Calculated values of band gap and maximum atomic spin moment for crystals of three elements

We calculate the band gap and maximum atomic spin moment of 10 crystals of three elements with PBE+U in SIESTA 5.4.2, and the table below gives the results. A relaxation with PBEsol provides the crystal structures for these calculations. We take the mean atomic mass from the formula, not from the calculations.

| crystal | structure | band gap (eV) | max. spin moment of an atom (μB) | mean atomic mass (u) |
|---|---|---|---|---|
| Li2MnF4 | Cmmm | 3.8 | 4.68 | 20.7 |
| Mg3CoF8 | Cmmm | 3.7 | 2.75 | 23.7 |
| TiVO4 | Pmn2_1 | 1.2 | 0.94 | 27.1 |
| MgMn2O4 | Fddd | 1.7 | 3.79 | 28.3 |
| CrNiO4 | Cmcm | 1.5 | 1.67 | 29.1 |
| K2MnF4 | I4/mmm | 3.8 | 4.61 | 29.9 |
| Ca3MnO4 | C2/m | 2.6 | 4.58 | 29.9 |
| MnNiO3 | R-3 | 1.7 | 2.92 | 32.3 |
| RbMnF3 | cubic perovskite | 4.4 | 4.63 | 39.5 |
| Cs2NiO2 | I4/mmm | 2.6 | 1.43 | 71.3 |

Li2MnF4 has the largest maximum atomic spin moment in the table, 4.68 μB, and TiVO4 has the smallest maximum atomic spin moment, 0.94 μB. We see band gap and maximum atomic spin moment move together in most rows: a crystal with a larger band gap usually has a larger maximum atomic spin moment. Mg3CoF8 and MgMn2O4 go against this tendency. The band gap of Mg3CoF8 is larger (3.7 eV against 1.7 eV), yet its maximum atomic spin moment is smaller (2.75 μB against 3.79 μB). Averaged over the 6 crystals that contain manganese, the maximum atomic spin moment is 4.20 μB, against 1.70 μB for the remaining crystals.